This table gives 13 crystals that contain zinc with their maximum zone-centre phonon frequency without LO shift and minimum optical phonon frequency, calculated in UPET with PET-OMat-S.

| crystal | structure | max. phonon at Γ, no LO shift (cm⁻¹) | min. optical phonon at Γ (cm⁻¹) |
|---|---|---|---|
| Ba3Nb2ZnO9 | P-3m1 | 748.42 | 88.3 |
| BaZn2P2 | P-3m1 | 284.46 | 76.4 |
| K4ZnP2 | R-3m | 399.48 | 51.8 |
| ZnCd3S4 | P3m1 | 308.10 | 36.4 |
| LaTaZn2N4 | I-4m2 | 622.65 | −202.4 |
| Na2ZnGeO4 | P-3m1 | 547.58 | −135.2 |
| Mg2Zn3CdO6 | R3 | 562.46 | 78.1 |
| ZnBe2Al2Cu | Pm | 588.10 | −143.6 |
| ZnCoSn2S4 | P4/mmm | 448.79 | −124.0 |
| ZnCd3Te2Se2 | P3m1 | 182.00 | 28.2 |
| Zn2NiPd | Pmmm | 221.49 | 128.2 |
| ZnSnTeSe | R3m | 219.20 | 16.8 |
| ZnHgSe2 | R3m | 194.33 | 33.6 |

Maximum zone-centre phonon frequency without LO shift and minimum optical phonon frequency are not clearly related here. Minimum optical phonon frequency is highest for Zn2NiPd (128.2 cm⁻¹) and lowest for LaTaZn2N4 (−202.4 cm⁻¹).

Negative frequencies in the table stand for imaginary modes, so the structure is not stable in this form.